**Mean nearest-neighbour distance, formation energy and density of crystals of space group Pm: Calculated Values**

This table covers 8 crystals of space group Pm. Their mean nearest-neighbour distance, formation energy and density come from PBE calculations run in VASP. The mean atomic mass comes from the chemical formula, not from the calculations.

| crystal | mean nearest-neighbour distance (Å) | formation energy (eV/atom) | mean atomic mass (u) | density (g/cm³) |
|---|---|---|---|---|
| Pt2Ru2Si3Ge | 2.4399 | -0.5923 | 93.6 | 10.539 |
| AlGa5SbAs5 | 2.4996 | -0.3090 | 72.7 | 4.861 |
| Zn7HgS8 | 2.3691 | -0.7027 | 57.2 | 4.527 |
| HfSi3Pb2N8 | 1.8536 | -0.2741 | 56.4 | 6.764 |
| VNi3Si3Ge | 2.3601 | -0.3380 | 48.0 | 6.157 |
| Si5PbN8 | 1.7720 | -0.5851 | 32.8 | 4.685 |
| Cs2AsPH4O8 | 1.4917 | -1.6103 | 31.5 | 3.247 |
| Si6GeC5 | 1.8771 | 0.3247 | 25.1 | 3.352 |

Crystals with a higher density mostly have a higher mean atomic mass as well. Compare HfSi3Pb2N8 with AlGa5SbAs5: the density is 6.764 g/cm³ against 4.861 g/cm³, while the mean atomic mass is 56.4 u against 72.7 u, so HfSi3Pb2N8 has the lower mean atomic mass despite the higher density. AlGa5SbAs5 is less dense than HfSi3Pb2N8 although its atoms are heavier. The reason is volume: each atom of AlGa5SbAs5 occupies 24.821 Å³, against 13.838 Å³ for HfSi3Pb2N8. Since density is mean atomic mass over volume per atom, the extra volume outweighs the extra mass.